Crystals of the CdI2 type that contain nickel: volume per atom, density and lattice parameter c

Calculated values of volume per atom, density and lattice parameter c are reported here for 8 crystals of the CdI2 type that contain nickel. All calculations used MACE-MPA-0 as implemented in MACE 0.3.16.

```
crystal  volume per atom (Å³)  density (g/cm³)  c (Å)
Ni2Pt                    12.9             13.4  6.274
Ni2Pd                    12.6              9.8  6.253
Ni2Rh                    12.3              9.9  6.218
FeNi2                    11.3              8.5  6.210
Co2Ni                    10.9              8.9  6.115
CoNi2                    11.0              8.9  6.112
Al2Ni                    13.8              4.5  5.982
NiSi2                    12.8              5.0  5.314
```

- Density and lattice parameter c tend to move together here. Crystals with a higher density mostly show a larger lattice parameter c.
- Compared with FeNi2, CoNi2 has a higher density (8.9 g/cm³ against 8.5 g/cm³) but a smaller lattice parameter c (6.112 Å against 6.210 Å), contrary to the tendency.
- Of all entries, Ni2Pt shows the highest density (13.4 g/cm³) and Al2Ni the lowest (4.5 g/cm³).